We calculated the volume per atom and formation energy of 10 crystals that contain germanium with PET-MAD-S 1.6+D3(BJ), using UPET. The results are given in the table.

| crystal | structure | volume per atom (Å³) | formation energy (eV/atom) |
|---|---|---|---|
| Si2GeN4 | Imma | 8.7 | −0.8233 |
| GeSnSe2S2 | P3m1 | 22.8 | −0.3563 |
| W2MoGe6 | C222 | 14.7 | 0.0306 |
| Hf2SiGe3N8 | C2 | 11.3 | −0.8765 |
| Mg3ZnSi2Ge2N8 | P1 | 11.0 | −1.0374 |
| GeSeS | P3m1 | 21.2 | −0.2572 |
| Zn4SiGeSn2N8 | P1 | 12.0 | −0.4465 |
| SiGe2Pb3C6 | P31m | 14.7 | 0.9777 |
| GeSnTeS3 | P1 | 27.9 | −0.3859 |
| Si2GeN4 | P2_1/m | 10.9 | −0.9852 |

The formation energy is highest for SiGe2Pb3C6 and lowest for Mg3ZnSi2Ge2N8. The formation energy tends to be higher in crystals whose volume per atom is larger.

GeSnTeS3 and SiGe2Pb3C6 go against this tendency. The volume per atom of GeSnTeS3 is larger (27.9 Å³ against 14.7 Å³), yet its formation energy is lower (−0.3859 eV/atom against 0.9777 eV/atom). GeSnSe2S2 and W2MoGe6 are also an exception. GeSnSe2S2 has the larger volume per atom (22.8 Å³ against 14.7 Å³), yet its formation energy is lower (−0.3563 eV/atom against 0.0306 eV/atom). Averaged over the 5 crystals that contain nitrogen, the formation energy is −0.8338 eV/atom. The other crystals average 0.0018 eV/atom.